The table lists bulk modulus, Young's modulus and minimum optical phonon frequency for 8 crystals that contain magnesium. We compute all values with r2SCAN+D3(BJ) in the unnamed code.

```
crystal          structure  bulk modulus (GPa)  Young's modulus (GPa)  min. optical phonon at Γ (cm⁻¹)
Mg2HfSiO6               R3                 174                 260.01                            188.0
MgGeN2                P3m1                 148                 202.51                            164.6
MgCuBi        half-Heusler                  68                  92.67                            149.4
MgZnH4O4              C2/m                  64                 103.41                            151.1
CaMgH4O4              C2/m                  50                  78.54                           -317.0
Mg4Hg2Te3Se3          P3m1                  45                  35.73                             16.6
LiMgBi        half-Heusler                  39                  50.30                            129.2
MgCdCl4               C2/m                  23                  31.44                             73.8
```

We see a general tendency for a higher Young's modulus to go with a higher minimum optical phonon frequency. Not every pair follows the pattern. For CaMgH4O4 and MgCdCl4, the Young's moduli are 78.54 GPa and 31.44 GPa, so CaMgH4O4 has the higher Young's modulus, yet the minimum optical phonon frequencies are -317.0 cm⁻¹ and 73.8 cm⁻¹, and the minimum optical phonon frequency of CaMgH4O4 is the lower one. The minimum optical phonon frequency spans from -317.0 cm⁻¹ for CaMgH4O4 to 188.0 cm⁻¹ for Mg2HfSiO6.

The table lists imaginary frequencies as negative numbers. Where one appears, the structure is not stable in this form.